Calculations with r2SCAN+D3(BJ) in VASP 6.6.1 yielded the change in volume per atom, distance to the site's neighbours and density of states near the Fermi level of 11 point defects in crystals that contain tellurium, which are listed below.

| crystal | crystal structure | defect | change in volume (%) | mean distance to neighbours (Å) | DOS within 0.4 eV of the Fermi level (states/eV per atom) |
|---|---|---|---|---|---|
| ZrPtTeSe3 | P3m1 | S-doped, cell of 24 atoms | -1.841 | 2.40 | 0.16 |
| NbTe2 | C2/m | Ta-doped, cell of 27 atoms | 0.064 | 2.83 | 0.39 |
| PtTe2 | CdI2 type | I-doped, cell of 27 atoms | 1.381 | 2.85 | 0.37 |
| Pt3TeSe5 | P3m1 | 5% Cl | 0.275 | 2.59 | 0.29 |
| MoTe2 | P2_1/m | 6.25% Bi | -1.126 | 2.83 | 0.32 |
| ZrHf3Te4Se4 | P3m1 | As-doped, cell of 36 atoms | -0.829 | 2.63 | 0.17 |
| CuTe | Pmmn | 6.25% Bi | -0.405 | 2.78 | 0.35 |
| Cu2TeS | P4mm | 12.5% Br | 2.304 | 2.52 | 0.55 |
| ZrHfTe2S2 | Pm | 25% As | -0.744 | 2.62 | 0.25 |
| Ta2W2TeS7 | P3m1 | P-doped, cell of 36 atoms | -0.068 | 2.44 | 0.34 |
| Hf4TeSe7 | P3m1 | 14.3% Cl | -2.215 | 2.65 | 0.26 |

Of all entries, Cu2TeS with 12.5% Br shows the highest density of states near the Fermi level, 0.55 states/eV per atom, and S-doped ZrPtTeSe3 the lowest, 0.16 states/eV per atom. Crystals with a higher density of states near the Fermi level tend to have a larger change in volume per atom as well. Not all crystals follow this pattern. The density of states near the Fermi level is higher for CuTe with 6.25% Bi (0.35 states/eV per atom) than for Pt3TeSe5 with 5% Cl (0.29 states/eV per atom), whereas the change in volume per atom of CuTe with 6.25% Bi (-0.405 %) is smaller than that of Pt3TeSe5 with 5% Cl (0.275 %).